## Calculated formation energy and mean nearest-neighbour distance of crystals of three elements

This table brings together the formation energy and mean nearest-neighbour distance of 14 crystals of three elements. The numbers come from calculations with SevenNet-l3i5 in SevenNet 0.13.0. The mean atomic mass in the table is not a calculated result but follows directly from each formula.

| crystal | structure | mean atomic mass (u) | formation energy (eV/atom) | mean nearest-neighbour distance (Å) |
|---|---|---|---|---|
| La2Zr2O7 | Fd-3m | 52.0 | -3.4696 | 2.19 |
| Zr3GeO8 | Immm | 39.5 | -2.8216 | 2.01 |
| ZrNiP2 | P4/nmm | 53.0 | -0.9671 | 2.47 |
| MgAl2Se4 | spinel | 56.3 | -0.9526 | 2.57 |
| Li2PdSe2 | Immm | 55.6 | -0.8127 | 2.50 |
| MnZn4S5 | P3m1 | 47.7 | -0.7563 | 2.37 |
| YAlSi | Cmcm | 48.0 | -0.6447 | 2.76 |
| Ge2N2O | Cmc2_1 | 37.9 | -0.5665 | 1.80 |
| CoNi3Si4 | Pm | 43.4 | -0.5231 | 2.28 |
| WMoC2 | Pmm2 | 76.0 | -0.2014 | 2.20 |
| TiZnAu6 | P4/mmm | 161.9 | -0.1858 | 2.88 |
| VFe3N | Pm-3m | 46.5 | -0.1833 | 2.01 |
| AlNi2Se2 | I4/mmm | 60.5 | -0.0950 | 2.52 |
| AgAuPb8 | C222 | 196.2 | -0.0052 | 3.01 |

Among these crystals, AgAuPb8 has the largest mean nearest-neighbour distance, at 3.01 Å, while Ge2N2O has the smallest mean nearest-neighbour distance, at 1.80 Å. Crystals with a larger mean nearest-neighbour distance mostly have a higher mean atomic mass as well, though the trend is not strict. An exception to this trend shows up with YAlSi and WMoC2. Although YAlSi has the larger mean nearest-neighbour distance of the two (2.76 Å against 2.20 Å), its mean atomic mass is lower, at 48.0 u against 76.0 u.